### Crystals of space group P-6m2 that contain nitrogen compared by formation energy and Debye temperature

For 12 crystals of space group P-6m2 that contain nitrogen we calculated the formation energy and Debye temperature with PET-OMat-S, running UPET 0.3.1, and the results are summarised below.

| crystal | formation energy (eV/atom) | elastic Debye temperature (K) |
|---|---|---|
| NbMo3N4 | -0.63 | 747 |
| TaNbVN3 | -1.14 | 702 |
| TaVN2 | -1.16 | 695 |
| Ta2Nb2VN5 | -1.15 | 674 |
| V2CN | -0.76 | 632 |
| Hf2Nb3N5 | -1.27 | 615 |
| Ta4VN5 | -1.17 | 601 |
| Zr3HfN4 | -1.77 | 577 |
| ScV2BrN2 | -0.96 | 573 |
| Ta7NbN8 | -1.10 | 533 |
| ZrTa2N3 | -1.07 | 482 |
| Hf2W3N5 | -0.73 | 467 |

The formation energy ranges from -1.77 eV/atom for Zr3HfN4 to -0.63 eV/atom for NbMo3N4. The values give no clear sign that formation energy and Debye temperature are connected in this set.